Values of formation energy, effective hole mass and minimum direct gap in a set of crystals that contain aluminium

For 12 crystals that contain aluminium, the formation energy, effective hole mass and minimum direct gap were calculated with r2SCAN using VASP, and the results are collected below.

| crystal | structure | formation energy (eV/atom) | hole mass (mₑ) | minimum direct gap (eV) |
|---|---|---|---|---|
| Al5B2N7 | R3m | -1.31 | 0.8 | 4.45 |
| ScAlGaN3 | P3m1 | -1.24 | 0.7 | 2.44 |
| Al6As5P | Cm | -0.65 | 0.3 | 2.16 |
| Al2AsP | P-4m2 | -0.68 | 0.3 | 1.81 |
| LiTiAlPd | F-43m | -0.62 | 1.1 | 1.31 |
| ZnAl2SnN4 | Pm | -0.82 | 0.6 | 1.24 |
| Al3Ga2In2As7 | I-4m2 | -0.50 | 0.2 | 1.24 |
| Hf2AlPt2Sb | I-42d | -1.14 | 0.5 | 1.15 |
| AlGa3SbP3 | Pmm2 | -0.45 | 0.2 | 1.07 |
| YAlN2 | P4/mmm | -1.24 | 0.3 | 0.96 |
| Al3Ga3Sb4As2 | Pmm2 | -0.31 | 0.1 | 0.69 |
| AlGa2As2N | I-4m2 | -0.31 | 0.2 | 0.37 |

Al5B2N7 has the largest minimum direct gap (4.45 eV) and AlGa2As2N the smallest minimum direct gap (0.37 eV). In most cases, the larger the minimum direct gap, the larger the effective hole mass. Exceptions exist. One is Al6As5P, whose minimum direct gap of 2.16 eV is larger than the 1.24 eV of ZnAl2SnN4, while its effective hole mass of 0.3 mₑ is smaller than the 0.6 mₑ of ZnAl2SnN4.